The table lists net spin moment per atom and work function for 11 films with (110) faces. All values were calculated with r2SCAN in the unnamed code. Structure relaxation was done separately, with PBEsol.

```
crystal             crystal structure                    film  net moment per atom (μB)  work function (eV)
FeNi(110)                      P4/mmm                   8.7 Å                       1.8                 4.6
Mn2CrFePd2Si2(110)                  –  8 Å, Cr at the surface                       1.7                 4.4
AlFe2Rh(110)                        –  8 Å, Rh at the surface                       1.6                 4.6
FeCo2Ni3(110)                    P4mm                   6.9 Å                       1.5                 4.6
MnCoRhSi(110)                       –  8 Å, Rh at the surface                       1.2                 4.6
Fe2CoNiB2(110)                   Fmm2                   7.1 Å                       1.1                 4.4
MnCo2Ni2Pt2W(110)                   –   8 Å, W at the surface                       1.0                 5.1
NiPd(110)                           –  9 Å, Pd at the surface                       0.6                 4.9
CoCu2(110)                     I4/mmm                   3.5 Å                       0.6                 4.7
NiAuPd2(110)                        –  8 Å, Au at the surface                       0.4                 5.2
NiCuO4(110)                      Imma                   6.0 Å                       0.2                 6.7
```

- For the 5 crystals that contain iron, the mean work function is 4.5 eV. For the rest it is 5.2 eV.
- Sorting by the work function roughly sorts the crystals by the net spin moment per atom in reverse.
- The tendency does not hold for FeNi(110) and Fe2CoNiB2(110). FeNi(110) has a larger work function (4.6 eV vs. 4.4 eV). Its net spin moment per atom is nonetheless larger (1.8 μB vs. 1.1 μB).